For 9 crystals of space group Cmmm, the Poisson's ratio, longitudinal speed of sound, density of states near the Fermi level and bulk modulus were determined by calculation. The method was PBEsol and the code was VASP.

| crystal | Poisson's ratio | longitudinal speed of sound (km/s) | DOS within 0.2 eV of the Fermi level (states/eV per atom) | bulk modulus (GPa) |
|---|---|---|---|---|
| Al3Ni2Ru | 0.32 | 6.57 | 0.456 | 187.93 |
| VAl | 0.27 | 7.53 | 0.617 | 153.89 |
| HfTa | 0.39 | 3.59 | 1.598 | 151.42 |
| ZrTa | 0.39 | 4.04 | 1.632 | 143.01 |
| NbAl6Mo | 0.22 | 7.50 | 0.399 | 140.06 |
| AuPd3 | 0.39 | 4.30 | 1.490 | 196.57 |
| ZrTi2N | 0.24 | 6.91 | 0.447 | 148.57 |
| NbMoSi4 | 0.18 | 8.31 | 0.289 | 200.34 |
| AgMo3 | 0.40 | 5.24 | 0.660 | 222.65 |

NbMoSi4 shows the highest longitudinal speed of sound of the set (8.31 km/s). At the other end lies HfTa, with 3.59 km/s. In broad terms, the longitudinal speed of sound tends to be lower where the density of states near the Fermi level is higher. One exception is VAl relative to ZrTi2N. The density of states near the Fermi level is 0.617 states/eV per atom for VAl and 0.447 states/eV per atom for ZrTi2N, but the longitudinal speed of sound of VAl, 7.53 km/s, is higher than the 6.91 km/s of ZrTi2N. The mean longitudinal speed of sound is 7.20 km/s for the 3 crystals that contain aluminium and 5.40 km/s for all others.